We calculated the net spin moments per atom for 11 crystals that contain chromium, using r2SCAN in VASP 6.6.1, and collected the results in the table that follows. The starting point is a set of structures relaxed with PBE+U, a different method from the one behind these results. The mean atomic mass column is different from the others, since it comes straight from the formula rather than from any calculation.

| crystal | structure | mean atomic mass (u) | net moment per atom (μB) |
|---|---|---|---|
| Na2CrO3 | Fddd | 24.3 | 0.00 |
| RbSrCrO3 | Cmce | 45.5 | 0.00 |
| Ti8CrAg2O19 | C2/m | 31.8 | 0.07 |
| Na2Li4Cr2O7 | C2 | 19.3 | 0.27 |
| ZnCrAg2F7 | Imma | 42.4 | 0.27 |
| KCrAlO4 | Imm2 | 26.0 | 0.28 |
| CrCuO2F2 | P2_1/m | 30.9 | 0.43 |
| TaCr3Ag2O8 | P6_3mc | 48.6 | 0.64 |
| CrNiF5 | C2/c | 29.4 | 0.71 |
| Cr3CdNi8O16 | P-4m2 | 35.5 | 0.71 |
| Cr3PO7 | R3m | 27.2 | 0.82 |

If you try to line up the net spin moments per atom against the mean atomic masses, no clear pattern comes out for these crystals.